Computed density, formation energy and mean nearest-neighbour distance of crystals that contain germanium

The table lists 7 crystals that contain germanium with their density, formation energy and mean nearest-neighbour distance, calculated with PET-OMAD-S in UPET.

| crystal | structure | density (g/cm³) | formation energy (eV/atom) | mean nearest-neighbour distance (Å) |
|---|---|---|---|---|
| Ge3SnTe4 | R3m | 6.4 | −0.133 | 2.87 |
| Ti3PtGe4 | Pm | 8.3 | −0.544 | 2.57 |
| TiPdGe | P4/nmm | 8.1 | −0.508 | 2.56 |
| V5Ge3 | I4/mcm | 7.3 | −0.440 | 2.47 |
| Si5Ge2Sn | R3m | 3.8 | 0.074 | 2.40 |
| Si9Ge2Sn | Cm | 3.3 | 0.044 | 2.37 |
| Si5Ge7P16 | P1 | 3.4 | 0.064 | 2.28 |

The largest mean nearest-neighbour distance belongs to Ge3SnTe4, at 2.87 Å. The smallest belongs to Si5Ge7P16, at 2.28 Å. The mean nearest-neighbour distance and the density tend to rise together: a larger mean nearest-neighbour distance usually means a higher density. The tendency does not hold for Ge3SnTe4 and TiPdGe. Although Ge3SnTe4 has the larger mean nearest-neighbour distance, 2.87 Å compared with 2.56 Å, its density of 6.4 g/cm³ is lower than the 8.1 g/cm³ of TiPdGe.